This page collects 7 crystals of four elements together with their elastic constant C12, elastic constant C44 and maximum zone-centre phonon frequency without LO shift, which we calculated with PET-OMat-S using UPET 0.3.1. Note on the columns: the mean atomic mass follows from the formula alone and does not depend on the calculations.

| crystal | structure | C12 (GPa) | C44 (GPa) | max. phonon at Γ, no LO shift (cm⁻¹) | mean atomic mass (u) |
|---|---|---|---|---|---|
| AlFeNiPt | F-43m | 187 | 77 | 284.72 | 84.15 |
| TiRuPb2O6 | P4/mmm | 135 | 68 | 635.43 | 65.93 |
| AlFe2BiO6 | R3 | 132 | 63 | 630.35 | 44.36 |
| AlGaBAs3 | P3m1 | 42 | 41 | 611.03 | 55.38 |
| MnFeAgGe | F-43m | 85 | 32 | 202.19 | 72.82 |
| ZnPb2SeS2 | P-3m1 | 68 | 18 | 230.54 | 103.81 |
| MnCdTeSe | P3m1 | 41 | 3 | 159.69 | 93.48 |

AlFeNiPt shows the highest elastic constant C44 in this set, 77 GPa, and MnCdTeSe the lowest, 3 GPa. On the whole, the elastic constant C44 follows the elastic constant C12: where the elastic constant C12 is higher, the elastic constant C44 tends to be higher too. The tendency does not hold for MnFeAgGe and AlGaBAs3. Although the elastic constant C12 of MnFeAgGe is higher (85 GPa against 42 GPa), its elastic constant C44 is lower than that of AlGaBAs3 (32 GPa against 41 GPa).